Results for crystals with the spinel structure that contain oxygen: maximum atomic spin moments

This table lists the maximum atomic spin moments of 10 crystals with the spinel structure that contain oxygen, calculated with LDA in CP2K. For the structures, we relied on a prior relaxation with r2SCAN. No calculation is needed for the mean atomic mass, since the formula fixes it.

```
crystal,max. spin moment of an atom (μB),mean atomic mass (u)
In2CuO4,0.592,51.0
In2NiO4,1.574,50.3
GeNi2O4,1.527,36.3
GeFe2O4,3.666,35.5
MnNi2O4,0.273,33.8
ZnCr2O4,3.031,33.3
Cr2CoO4,0.000,32.4
Cr2NiO4,0.000,32.4
Cr2FeO4,0.000,32.0
MgTi2O4,0.000,26.3
```

The mean atomic mass hardly tells MnNi2O4 and ZnCr2O4 apart (33.8 u against 33.3 u). The maximum atomic spin moment does, with 0.273 μB against 3.031 μB. In most cases, the crystals with a higher mean atomic mass also show a larger maximum atomic spin moment. In2CuO4 doesn't follow this tendency: its mean atomic mass is higher than that of GeFe2O4 (51.0 u against 35.5 u), yet its maximum atomic spin moment is smaller (0.592 μB against 3.666 μB). GeNi2O4 and ZnCr2O4 also go against the trend. GeNi2O4 has the higher mean atomic mass (36.3 u against 33.3 u), yet its maximum atomic spin moment is smaller (1.527 μB against 3.031 μB).